### Table of degree of spin polarisation near the Fermi level and maximum atomic spin moment for crystals of two elements

The table lists degree of spin polarisation near the Fermi level and maximum atomic spin moment for 8 crystals of two elements, calculated with PBE in VASP. The calculations use structures relaxed previously with PBEsol. The mean atomic mass is not a calculated result but follows from the formula.

```
crystal	mean atomic mass (u)	degree of spin polarisation (%)	max. spin moment of an atom (μB)
Mn3Zn (I4/mmm)	57.55	36	2.42
Co2N3 (P-3m1)	31.98	23	0.35
NiPt2 (CdI2 type)	149.62	46	0.84
Fe3Ge (Cu3Au type)	60.04	63	2.14
CoCu2 (C2/m)	62.01	56	1.46
Ni3Au (R-3m)	93.26	74	0.67
MnAu2 (I4/mmm)	149.63	2	3.78
CoPd (R-3m)	82.68	76	1.90
```

Of all entries, CoPd reaches the highest degree of spin polarisation near the Fermi level, 76 %, while MnAu2 has the lowest degree of spin polarisation near the Fermi level, 2 %. Here the degree of spin polarisation near the Fermi level gives no clear indication of the maximum atomic spin moment.